Calculated electron affinity, ionisation energy and minimum direct gap of films that contain phosphorus

Using GPAW at the LDA level, the electron affinity, ionisation energy and minimum direct gap were computed for 11 films that contain phosphorus, and the table below reports them. Structural relaxation was carried out earlier with r2SCAN, and the relaxed structures served as input for these calculations.

```
crystal         crystal structure    film  electron affinity (eV)  ionisation energy (eV)  minimum direct gap (eV)
OsP2(010)                    Pnnm  17.7 Å                    5.07                     5.7                     0.62
Cd2PCl(11-20)                P3m1   8.6 Å                    4.80                     5.5                     0.74
GaIn2AsP2(010)                 Cc  18.5 Å                    4.50                     5.3                     0.78
GaBP2(11-20)                  R3m   7.1 Å                    4.84                     5.6                     1.00
Al2GaAsP2(010)               Imm2   9.8 Å                    4.74                     5.6                     1.15
GaInP2(11-20)                 R3m  10.0 Å                    4.45                     5.4                     1.19
BP(10-10)                wurtzite  13.8 Å                    4.71                     5.1                     1.40
AlGaAsP(11-20)               P3m1   9.8 Å                    4.15                     5.5                     1.45
AlP(10-10)               wurtzite  10.0 Å                    3.96                     5.7                     1.93
BPS4(100)                     I-4   5.3 Å                    3.38                     5.7                     2.46
AlPO4(110)                 C222_1   5.1 Å                    2.92                     8.7                     5.78
```

For most pairs of crystals in the table, the one whose minimum direct gap is larger has the smaller electron affinity. One exception is Al2GaAsP2(010) compared with GaIn2AsP2(010). Although the minimum direct gap of Al2GaAsP2(010) is larger, at 1.15 eV against 0.78 eV, its electron affinity of 4.74 eV is larger than the 4.50 eV of GaIn2AsP2(010). The largest electron affinity in this set belongs to OsP2(010) (5.07 eV), and the smallest electron affinity belongs to AlPO4(110) (2.92 eV). If the crystals that contain aluminium are taken separately, their 4 values of electron affinity average 3.94 eV, whereas the others average 4.54 eV.